The 7 crystals of space group R3m that contain lead in the following table were each treated with PBE in SIESTA, and the table shows the calculated density, density of states near the Fermi level and lattice parameter a.

```
crystal     density (g/cm³)  DOS within 0.2 eV of the Fermi level (states/eV per atom)  a (Å)
ZnPbAsP                5.85                                                        0.2  4.253
BePbAs2                6.22                                                        0.1  4.076
Ge2Pb5C3               8.19                                                        0.3  3.811
Li4CdRh2Pb             7.09                                                        0.4  4.509
Li4HgRh2Pb             8.23                                                        0.4  4.504
Li4ZnRh2Pb             6.99                                                        0.3  4.400
Li4MgRh2Pb             6.04                                                        0.4  4.496
```

On the whole, the lattice parameter a is larger where the density of states near the Fermi level is higher. Compare Ge2Pb5C3 with ZnPbAsP: Ge2Pb5C3 has the higher density of states near the Fermi level (0.3 states/eV per atom against 0.2 states/eV per atom) but the smaller lattice parameter a (3.811 Å against 4.253 Å). The lattice parameter a ranges from 3.811 Å for Ge2Pb5C3 to 4.509 Å for Li4CdRh2Pb. As is usual for PBE, the volumes are likely to be a little too large and the densities correspondingly a little too small.